# Maximum atomic spin moment and density of states near the Fermi level for a set of crystals that contain copper

Calculations with AM05 in VASP 6.6.1 give the maximum atomic spin moment and density of states near the Fermi level of the 12 crystals that contain copper listed here. The calculations start from structures that had already been relaxed with PBE. Mean atomic masses are given for reference. They follow from the chemical formulas and are not results of the calculations.

```
crystal,structure,max. spin moment of an atom (μB),DOS within 0.2 eV of the Fermi level (states/eV per atom),mean atomic mass (u)
Fe2CuAuBi2,P-4m2,2.59,0.986,132
V2CuAuTe4,P-6m2,2.04,0.937,109
Fe5CuRh4,P4/m,3.15,0.989,75
CrCuAs,P-62m,3.50,0.501,63
CoCu,P3m1,1.65,0.834,61
Co5Cu3,P-6m2,1.65,0.852,61
Co2Ni3Cu2,R3m,1.72,1.066,60
Fe4Ni2Cu,R-3m,2.71,1.167,58
Al3CoCuRu,Amm2,0.30,0.476,51
MgTiCu2,P4/mmm,0.29,0.763,50
RbAlCuN2,P-4m2,0.23,0.563,41
ZnCuO2,Pmc2_1,0.54,0.771,40
```

There is a tendency for a larger maximum atomic spin moment to go with a higher mean atomic mass. CrCuAs and Fe2CuAuBi2 go against this tendency. The maximum atomic spin moment of CrCuAs is larger (3.50 μB against 2.59 μB), while its mean atomic mass is lower: 63 u against 132 u. The same holds for Fe4Ni2Cu and CoCu: although Fe4Ni2Cu has a larger maximum atomic spin moment, 2.71 μB compared with 1.65 μB, its mean atomic mass (58 u) is lower than that of CoCu (61 u). Grouping the table shows a mean maximum atomic spin moment of 2.82 μB among the 3 crystals that contain iron and of 1.32 μB among the remainder. The largest maximum atomic spin moment in the table belongs to CrCuAs (3.50 μB), the smallest to RbAlCuN2 (0.23 μB).